This table covers 6 point defects in crystals that contain aluminium. It gives their distance to the site's neighbours and change in volume per atom, calculated with PBEsol+D3. The program was GPAW.

```
crystal       crystal structure                                              defect  mean distance to neighbours (Å)  change in volume (%)
InAlN2                     P3m1    25% Si, +1.6% biaxial strain in the (0001) plane                            2.466                 13.19
Al2BAsP2                  I-4m2                          Si-doped, cell of 30 atoms                            2.356                  2.48
AlGa3P4                   P-43m                                            16.7% Hg                            2.465                  1.97
Al2AsP                      R3m  14.3% Ge, −1.2% biaxial strain in the (0001) plane                            2.426                  0.79
AlGa2InP4                    Cm                                              25% Ge                            2.417                  0.76
Al2Ga2Sb2AsP                 Pm                                              25% Si                            2.522                 −0.79
```

- Of all entries, InAlN2 with 25% Si has the largest change in volume per atom: 13.19 %. At the other end is Al2Ga2Sb2AsP with 25% Si, with −0.79 %.
- Sorting by change in volume per atom gives no clear order in the distance to the site's neighbours.
- The mean change in volume per atom is 0.65 % for the 3 crystals that contain gallium, and 5.49 % for the rest.